We computed elastic constant C11, Debye temperature, density and longitudinal speed of sound with PET-OMat-S in UPET for 8 crystals of space group Pm-3m, and the table gives the results.

| crystal | C11 (GPa) | elastic Debye temperature (K) | density (g/cm³) | longitudinal speed of sound (km/s) |
|---|---|---|---|---|
| Ta3MoC4 | 656.4 | 556.53 | 12.93 | 6.62 |
| ZrRu3C | 474.8 | 560.40 | 9.86 | 6.88 |
| YRh3B | 337.4 | 431.52 | 9.17 | 5.77 |
| Ti3TlN | 187.4 | 292.17 | 8.03 | 4.82 |
| Sn3PbSe4 | 114.8 | 202.73 | 6.42 | 3.44 |
| Zn4TeSe3 | 97.3 | 255.24 | 6.26 | 3.78 |
| Ti3NbN4 | 535.6 | 756.68 | 6.05 | 8.77 |
| MgMn3C | 231.0 | 503.38 | 5.67 | 6.10 |

If you order the table by longitudinal speed of sound, the Debye temperature comes out in the same order too, with no exceptions. Looking at the Debye temperature, Ti3NbN4 sits at the top with 756.68 K, while Sn3PbSe4 is at the bottom with 202.73 K.